**Calculated Poisson's ratio, Debye temperature, minimum optical phonon frequency and formation energy for crystals of space group Pmm2**

The Poisson's ratio, Debye temperature, minimum optical phonon frequency and formation energy shown here for 15 crystals of space group Pmm2 were obtained by calculation, with PBE as the method and GPAW as the program.

```json
[
  {"crystal": "SrTi2PbO6", "Poisson's ratio": 0.23, "elastic Debye temperature (K)": 352.95, "min. optical phonon at Γ (cm⁻¹)": 74, "formation energy (eV/atom)": -2.7066},
  {"crystal": "Al4As3P", "Poisson's ratio": 0.26, "elastic Debye temperature (K)": 412.91, "min. optical phonon at Γ (cm⁻¹)": 87, "formation energy (eV/atom)": -0.5175},
  {"crystal": "ZnSnAsP", "Poisson's ratio": 0.26, "elastic Debye temperature (K)": 301.62, "min. optical phonon at Γ (cm⁻¹)": 67, "formation energy (eV/atom)": -0.1935},
  {"crystal": "CaTi2PbO6", "Poisson's ratio": 0.26, "elastic Debye temperature (K)": 378.80, "min. optical phonon at Γ (cm⁻¹)": 79, "formation energy (eV/atom)": -2.7018},
  {"crystal": "AlGaBiP", "Poisson's ratio": 0.27, "elastic Debye temperature (K)": 262.13, "min. optical phonon at Γ (cm⁻¹)": 60, "formation energy (eV/atom)": -0.1396},
  {"crystal": "AlInSbP", "Poisson's ratio": 0.27, "elastic Debye temperature (K)": 283.40, "min. optical phonon at Γ (cm⁻¹)": 65, "formation energy (eV/atom)": -0.2287},
  {"crystal": "BaCaHf2O6", "Poisson's ratio": 0.28, "elastic Debye temperature (K)": 437.81, "min. optical phonon at Γ (cm⁻¹)": 71, "formation energy (eV/atom)": -3.2606},
  {"crystal": "BaCaZr2O6", "Poisson's ratio": 0.29, "elastic Debye temperature (K)": 471.02, "min. optical phonon at Γ (cm⁻¹)": 86, "formation energy (eV/atom)": -3.2395},
  {"crystal": "ZnCdSeS", "Poisson's ratio": 0.33, "elastic Debye temperature (K)": 242.84, "min. optical phonon at Γ (cm⁻¹)": 60, "formation energy (eV/atom)": -0.6845},
  {"crystal": "MgCdSeS", "Poisson's ratio": 0.35, "elastic Debye temperature (K)": 234.32, "min. optical phonon at Γ (cm⁻¹)": 65, "formation energy (eV/atom)": -0.9875},
  {"crystal": "CdHgSeS", "Poisson's ratio": 0.36, "elastic Debye temperature (K)": 171.24, "min. optical phonon at Γ (cm⁻¹)": 30, "formation energy (eV/atom)": -0.4222},
  {"crystal": "SrCdPCl", "Poisson's ratio": 0.36, "elastic Debye temperature (K)": 173.39, "min. optical phonon at Γ (cm⁻¹)": 34, "formation energy (eV/atom)": -0.9890},
  {"crystal": "CaCdAsI", "Poisson's ratio": 0.38, "elastic Debye temperature (K)": 112.53, "min. optical phonon at Γ (cm⁻¹)": 32, "formation energy (eV/atom)": -0.7733},
  {"crystal": "CaCdSeS", "Poisson's ratio": 0.40, "elastic Debye temperature (K)": 165.81, "min. optical phonon at Γ (cm⁻¹)": 51, "formation energy (eV/atom)": -1.2127},
  {"crystal": "CaMgAsI", "Poisson's ratio": 0.41, "elastic Debye temperature (K)": 126.73, "min. optical phonon at Γ (cm⁻¹)": 40, "formation energy (eV/atom)": -0.9239}
]
```

The minimum optical phonon frequency spans from 30 cm⁻¹ for CdHgSeS up to 87 cm⁻¹ for Al4As3P. On the whole, crystals with a higher minimum optical phonon frequency also have a higher Debye temperature, though the pattern is not without exceptions. The tendency does not always hold. For CaTi2PbO6 the minimum optical phonon frequency is 79 cm⁻¹, for BaCaHf2O6 it is 71 cm⁻¹. The Debye temperature of CaTi2PbO6 is 378.80 K, which is lower than the 437.81 K of BaCaHf2O6. Another case runs against the tendency. MgCdSeS has a higher minimum optical phonon frequency than AlGaBiP, 65 cm⁻¹ compared with 60 cm⁻¹, but its Debye temperature of 234.32 K is lower than the 262.13 K found for AlGaBiP.